For 8 crystals that contain lead, the band gap, effective electron mass and effective hole mass given below were obtained from PBEsol calculations performed with GPAW 26.7.0. Structural relaxation had been carried out beforehand using PBE. Unlike the other columns, the mean atomic mass is determined by the formula alone and is not a result of the calculations.

| crystal | structure | band gap (eV) | mean atomic mass (u) | electron mass (mₑ) | hole mass (mₑ) |
|---|---|---|---|---|---|
| Cs2SnPbCl6 | P4/mmm | 1.3 | 80.4 | 0.2 | 0.15 |
| CsPbI3 | P4/mbm | 1.5 | 144.2 | 0.2 | 0.22 |
| CsLiPb2Cl6 | P4/mmm | 2.1 | 76.7 | 0.3 | 0.22 |
| HfAg4SnPb2Se8 | C2 | 0.6 | 110.9 | 0.6 | 0.73 |
| TlPbI3 | Cmcm | 2.1 | 158.5 | 0.3 | 0.81 |
| SnPbO3 | C2/m | 1.2 | 74.8 | 0.3 | 1.16 |
| GePbCl4 | Pmn2_1 | 2.7 | 70.3 | 0.7 | 2.28 |
| Ta2PbO6 | R3 | 2.8 | 73.9 | 1.1 | 2.38 |

Those 3 crystals that contain caesium show a mean effective electron mass of 0.2 mₑ, whereas the others show 0.6 mₑ. The data suggest that the effective electron mass is generally larger in crystals whose effective hole mass is larger. An exception is SnPbO3: its effective hole mass (1.16 mₑ) is larger than that of HfAg4SnPb2Se8 (0.73 mₑ), yet its effective electron mass (0.3 mₑ) is smaller than that of HfAg4SnPb2Se8 (0.6 mₑ). With PBEsol, calculated band gaps are typically lower than their measured counterparts.